## Results for crystals that contain zinc: Poisson's ratio, minimum optical phonon frequency and shear modulus

The table lists the Poisson's ratio, minimum optical phonon frequency and shear modulus of 16 crystals that contain zinc, calculated with SevenNet-l3i5+D3(BJ) in SevenNet 0.13.0.

| crystal | structure | Poisson's ratio | min. optical phonon at Γ (cm⁻¹) | shear modulus (GPa) |
|---|---|---|---|---|
| ZnSiN2 | R3m | 0.31 | 166.15 | 85.57 |
| MgZnSi2O6 | Pmc2_1 | 0.28 | 138.36 | 130.14 |
| ZnGeN2 | R3m | 0.31 | 119.06 | 72.61 |
| Na2HfZnO4 | C2/m | 0.29 | 103.40 | 55.63 |
| MgZnCdO3 | P2_1/m | 0.33 | 93.97 | 57.32 |
| ScZnTlO4 | R3m | 0.36 | 65.44 | 41.23 |
| ZnAl2SnO6 | P-3m1 | 0.28 | 60.21 | 55.71 |
| MgZnGe2O6 | Pmc2_1 | 0.28 | 51.86 | 103.43 |
| ZnSn5O6 | Pm | 0.25 | 46.86 | 20.02 |
| ZnSiO3 | Cm | 0.32 | 44.69 | 48.45 |
| ZnS | P6_3mc | 0.33 | 40.17 | 29.18 |
| ZnHgSeS | R3m | 0.39 | 32.96 | 13.86 |
| Zn3Cd2Te5 | R3m | 0.35 | 21.87 | 14.50 |
| MgZn2Cd3Te6 | P3m1 | 0.37 | 17.28 | 12.15 |
| Zn3CdHg2Se6 | Cm | 0.38 | 15.94 | 13.59 |
| Zn3In2Te6 | P3m1 | 0.38 | 12.59 | 10.45 |

At 0.39, the Poisson's ratio of ZnHgSeS is the highest in the set. The Poisson's ratio of ZnSn5O6, 0.25, is the lowest. Crystals with a higher Poisson's ratio tend to have a lower shear modulus, though not without exception. One exception is MgZnCdO3 compared with ZnSn5O6. Its Poisson's ratio of 0.33 exceeds the 0.25 of ZnSn5O6, while its shear modulus of 57.32 GPa is higher than the 20.02 GPa of ZnSn5O6.